### Crystals of space group F-43m: calculated Debye temperature, shear modulus and volume per atom

This table collects calculated Debye temperature, shear modulus and volume per atom for 10 crystals of space group F-43m, obtained with r2SCAN in the unnamed code.

| crystal | elastic Debye temperature (K) | shear modulus (GPa) | volume per atom (Å³) |
|---|---|---|---|
| CsLiCrO4 | 268.4 | 14.7 | 19.09 |
| TiNbAlMo | 384.3 | 56.8 | 16.35 |
| MgZnIn4O8 | 456.5 | 64.6 | 12.74 |
| PtTeS | 203.6 | 25.2 | 25.18 |
| CsLiWO4 | 219.0 | 14.2 | 21.48 |
| CsLiMoO4 | 244.4 | 13.7 | 21.28 |
| TaWMo2 | 375.2 | 116.0 | 16.19 |
| Si7Ge8Sn | 437.8 | 58.7 | 22.16 |
| Si7SnC8 | 993.6 | 176.5 | 10.99 |
| FeCoRuGe | 425.9 | 83.9 | 12.52 |

Where the shear modulus is higher, the Debye temperature is usually higher too. The tendency does not hold for TaWMo2 and Si7Ge8Sn. With 116.0 GPa against 58.7 GPa, TaWMo2 leads in shear modulus, while its Debye temperature of 375.2 K is lower than the 437.8 K of Si7Ge8Sn.

The highest Debye temperature in the table belongs to Si7SnC8 (993.6 K), the lowest to PtTeS (203.6 K). In the series CsLiCrO4 268.4 K, CsLiMoO4 244.4 K, CsLiWO4 219.0 K, one element moves down its group, and the Debye temperature falls at each step.